For 7 selenium-doped crystals that contain oxygen, the change in volume per atom, gap between filled and empty levels and distance to the site's neighbours given here were computed at the PBEsol level using VASP.

```
crystal    crystal structure                      defect  change in volume (%)  gap between filled and empty levels (eV)  mean distance to neighbours (Å)
SiO2                    C2/c  Se-doped, cell of 24 atoms                 5.548                                     3.663                            2.199
Sr2Hf3O8                C2/m  Se-doped, cell of 26 atoms                 3.668                                     3.428                            2.619
Sr2TaAlO6              Fm-3m  Se-doped, cell of 40 atoms                 5.683                                     2.936                            2.336
CaWO4                 I4_1/a  Se-doped, cell of 24 atoms                 7.931                                     2.428                            2.333
NbAlO4                  C2/m  Se-doped, cell of 48 atoms                 2.942                                     2.373                            2.279
Al2O3                   R-3c  Se-doped, cell of 40 atoms                 2.734                                     0.645                            2.198
PbTiO3                  P4mm  Se-doped, cell of 30 atoms                 1.113                                     0.525                            2.504
```

Of all entries, Se-doped SiO2 shows the largest gap between filled and empty levels (3.663 eV). At the other end stands Se-doped PbTiO3, with 0.525 eV. There is a general tendency for the gap between filled and empty levels to increase along with the change in volume per atom, with some departures from it. The trend does not hold for Se-doped CaWO4 and Se-doped SiO2. Although the change in volume per atom of Se-doped CaWO4 is larger (7.931 % compared with 5.548 %), its gap between filled and empty levels of 2.428 eV is smaller than the 3.663 eV of Se-doped SiO2.